We report the elastic constant C11 and Young's modulus of 19 crystals of space group P6_3mc, calculated at the PET-OMat-S level with UPET. The column for mean atomic mass is taken from the formula and is not a result of the calculations.

```
crystal,C11 (GPa),mean atomic mass (u),Young's modulus (GPa)
FeBC,553.31,26.2,272.63
NbCrAlC,289.01,46.0,257.49
HfCrAlC,267.68,67.4,251.99
Ga5C3N,284.89,44.3,222.27
MoGe2C3,300.29,46.2,219.78
SnC,245.33,65.4,214.32
ZrNiGe,253.19,74.2,204.90
TaAlC2,286.60,58.0,175.66
VAlC2,273.99,25.5,161.74
NbAlC2,270.46,36.0,159.78
Zr3SiC4,239.64,43.7,154.99
Zn2CdO3,151.57,48.5,90.48
ZnHgSe2,70.70,106.0,50.24
LiMgSb,65.54,51.0,41.61
KMgAs,65.48,46.1,33.97
Na6ZnSe3S,43.22,42.9,29.91
Cs6ZnSe4,24.06,107.2,19.22
CdPbSe2,42.44,119.4,18.80
SiPb3,33.26,162.4,13.13
```

On the whole, the data show a positive tendency, with a higher Young's modulus mostly found alongside a higher elastic constant C11. One exception is TaAlC2 relative to HfCrAlC. The elastic constant C11 is 286.60 GPa for TaAlC2 and 267.68 GPa for HfCrAlC, but the Young's modulus of TaAlC2, 175.66 GPa, is lower than the 251.99 GPa of HfCrAlC. A further exception is found for VAlC2 and SnC: VAlC2 has the higher elastic constant C11 of the two (273.99 GPa against 245.33 GPa), yet its Young's modulus (161.74 GPa) is lower than that of SnC (214.32 GPa). FeBC shows the highest elastic constant C11 of the set (553.31 GPa). At the other end lies Cs6ZnSe4, with 24.06 GPa. The mean elastic constant C11 is 301.12 GPa for the 10 crystals that contain carbon and 83.27 GPa for all others. For VAlC2 273.99 GPa, NbAlC2 270.46 GPa, TaAlC2 286.60 GPa, where one element moves down its group while the rest of the composition is unchanged, the elastic constant C11 rises at some steps and falls at others.